# Crystals that contain tellurium: effective electron mass and band gap

Here we compare 8 crystals that contain tellurium by their effective electron mass and band gap. All values come from calculations with GLLB-SC in GPAW 26.7.0. A relaxation with PBEsol precedes these calculations and supplies the structures.

| crystal | structure | electron mass (mₑ) | band gap (eV) |
|---|---|---|---|
| Ge2BiSbTe5 | Cm | 0.127 | 0.298 |
| MgCdHgTe3 | P3m1 | 0.067 | 0.901 |
| Zn8Cd2TeSeS8 | Pm | 0.180 | 1.419 |
| Al2HgTe4 | I-4 | 0.287 | 1.909 |
| Mg2Cd4Te5Se | Pmm2 | 0.149 | 2.139 |
| Mg2Cd2Te3Se | Fmm2 | 0.165 | 2.646 |
| Ba2TeS | P4/mmm | 0.384 | 3.266 |
| LiAlTe2 | I-42d | 0.394 | 3.949 |

As a rule, the band gap is larger where the effective electron mass is larger. Compare Zn8Cd2TeSeS8 with Mg2Cd4Te5Se: the effective electron mass is 0.180 mₑ for Zn8Cd2TeSeS8 and 0.149 mₑ for Mg2Cd4Te5Se, while the band gap is 1.419 eV and 2.139 eV. So the crystal with the larger effective electron mass here has the smaller band gap. Compare Al2HgTe4 with Mg2Cd2Te3Se as well. Here the larger effective electron mass belongs to Al2HgTe4 (0.287 mₑ, while Mg2Cd2Te3Se has 0.165 mₑ), and still Al2HgTe4 shows a smaller band gap, namely 1.909 eV against 2.646 eV. Of all entries, LiAlTe2 has the largest band gap, at 3.949 eV, and Ge2BiSbTe5 the smallest band gap, at 0.298 eV.